We begin with a table of 8 crystals of space group Pm and their minimum direct gap, volume per atom and maximum zone-centre phonon frequency without LO shift. The values come from calculations with r2SCAN, carried out in the unnamed plane-wave code.

```
crystal      minimum direct gap (eV)  volume per atom (Å³)  max. phonon at Γ, no LO shift (cm⁻¹)
AlInSbAs                         0.5                  28.7                                   337
Al3Ga2InSb6                      0.9                  30.2                                   325
Ga7BP8                           1.3                  19.0                                   622
Al3Ga2InAs6                      1.4                  23.7                                   371
Zn3HgS4                          1.6                  21.0                                   340
Al3Ga2InP6                       1.9                  21.3                                   445
Si7SnC8                          1.9                  11.0                                   927
Al3Ga2InN6                       2.3                  11.5                                   770
```

There is a tendency in the table for the minimum direct gap to be larger where the maximum zone-centre phonon frequency without LO shift is higher. Ga7BP8 and Zn3HgS4 are one example that goes against this tendency. Ga7BP8 has the higher maximum zone-centre phonon frequency without LO shift (622 cm⁻¹ against 340 cm⁻¹), but its minimum direct gap is smaller: 1.3 eV against 1.6 eV. A similar maximum zone-centre phonon frequency without LO shift does not mean a similar minimum direct gap. AlInSbAs (337 cm⁻¹) and Zn3HgS4 (340 cm⁻¹) show this, with minimum direct gaps of 0.5 eV and 1.6 eV. The minimum direct gap of Al3Ga2InN6, 2.3 eV, is the largest in the table, while that of AlInSbAs, 0.5 eV, is the smallest.